Calculated density, mean nearest-neighbour distance and density of states near the Fermi level of crystals that contain palladium

The following table contains density, mean nearest-neighbour distance and density of states near the Fermi level for 11 crystals that contain palladium. The values were calculated with the unnamed plane-wave code at the r2SCAN+D3(BJ)-ATM level.

| crystal | structure | density (g/cm³) | mean nearest-neighbour distance (Å) | DOS within 0.2 eV of the Fermi level (states/eV per atom) |
|---|---|---|---|---|
| PdGe | Pnma | 9.31 | 2.49 | 0.24 |
| BaPdS2O | Cmcm | 5.37 | 2.28 | 0.44 |
| SrPdS2O | Cmcm | 4.94 | 2.24 | 0.41 |
| AlPd7 | Fm-3m | 10.99 | 2.74 | 1.26 |
| CuPd3Sn4 | P-3m1 | 9.14 | 2.69 | 0.34 |
| ZrPd7As2 | I4/mmm | 10.02 | 2.58 | 0.41 |
| CaPdS2O | Cmcm | 4.37 | 2.19 | 0.43 |
| Nb2PdSe2S4 | C2/m | 5.23 | 2.43 | 0.16 |
| Pd4Mo | R-3m | 11.67 | 2.73 | 1.13 |
| PdPt | P4/mmm | 16.74 | 2.76 | 1.71 |
| PdPt2 | I4/mmm | 18.28 | 2.76 | 1.80 |

Where the density of states near the Fermi level is higher, the density is, as a rule, higher too. Against this trend, the density of CaPdS2O (4.37 g/cm³) is lower than that of PdGe (9.31 g/cm³), even though the density of states near the Fermi level of CaPdS2O (0.43 states/eV per atom) is higher than that of PdGe (0.24 states/eV per atom). The mean density of states near the Fermi level amounts to 0.36 states/eV per atom among the 4 crystals that contain sulfur and to 0.98 states/eV per atom among the rest.